# Films with (110) faces that contain platinum: calculated density of states near the Fermi level and work function

We calculate the density of states near the Fermi level and work function of 9 films with (110) faces that contain platinum with PBE, using CP2K 2026.2, and collect the results in the table below. All calculations use geometries relaxed beforehand with PBEsol.

| crystal | crystal structure | film | DOS within 0.2 eV of the Fermi level (states/eV per atom) | work function (eV) |
|---|---|---|---|---|
| Zr2ZnPt(110) | P4mm | 7.1 Å | 0.8 | 4.094 |
| Ni5Pt2W3(110) | – | 9 Å, Pt at the surface | 1.0 | 4.981 |
| LaPtGe(110) | I4_1md | 4.5 Å | 0.5 | 2.900 |
| AlNi2Pt(110) | – | 8 Å, Al at the surface | 0.9 | 4.683 |
| PtRh(110) | P4/mmm | 3.8 Å | 1.8 | 5.581 |
| MgGa5Pt6(110) | – | 10 Å, Mg at the surface | 0.4 | 3.769 |
| GaPt(110) | P2_13 | 3.5 Å | 0.5 | 4.656 |
| Al2Pt(110) | antifluorite | 10.4 Å | 0.5 | 4.510 |
| Al4Pt(110) | I4/m | 13.1 Å | 0.4 | 4.352 |

Sort the table by density of states near the Fermi level, and the work function mostly increases along with it. LaPtGe(110) does not fit this tendency: its density of states near the Fermi level is higher than that of Al4Pt(110) (0.5 states/eV per atom against 0.4 states/eV per atom), yet its work function is smaller, 2.900 eV against 4.352 eV. You find a further exception in Zr2ZnPt(110) and GaPt(110). Although Zr2ZnPt(110) has the higher density of states near the Fermi level, 0.8 states/eV per atom compared with 0.5 states/eV per atom for GaPt(110), its work function of 4.094 eV is smaller than the 4.656 eV of GaPt(110).